Crystals of three elements compared by band gaps

None of the numbers in this table were measured. They are the band gaps of 15 crystals of three elements, computed with optB88-vdW in CP2K. These calculations start from structures that had already been relaxed, using PBE+D3(BJ) rather than the method applied here. The mean atomic mass was not computed in the calculations but derived from the formula.

```
crystal   structure  mean atomic mass (u)  band gap (eV)
InB5N6          R32                  21.1           3.25
TaAsF8         Cmmm                  40.8           2.81
W2TeSe3        Imm2                 122.0           0.86
Hf3SeS5          Cm                  86.1           0.84
WSeS         P6_3mc                  98.3           0.82
W3MoS8         Pmm2                  75.3           0.80
WMoSe4        P-6m2                  99.3           0.78
W4TeSe7        P3m1                 118.0           0.67
Mo2SeS3       P-3m1                  61.2           0.55
WTeS         P6_3mc                 114.5           0.50
ReWSe4           Cm                 114.3           0.00
TaMoS4        P-6m2                  67.5           0.00
TaWS4          Pmma                  82.2           0.00
NbMo3Te8         Pm                 116.8           0.00
Sn3TeSe5       P3m1                  97.6           0.00
```

There is no evident pattern connecting the mean atomic mass with the band gap among these crystals.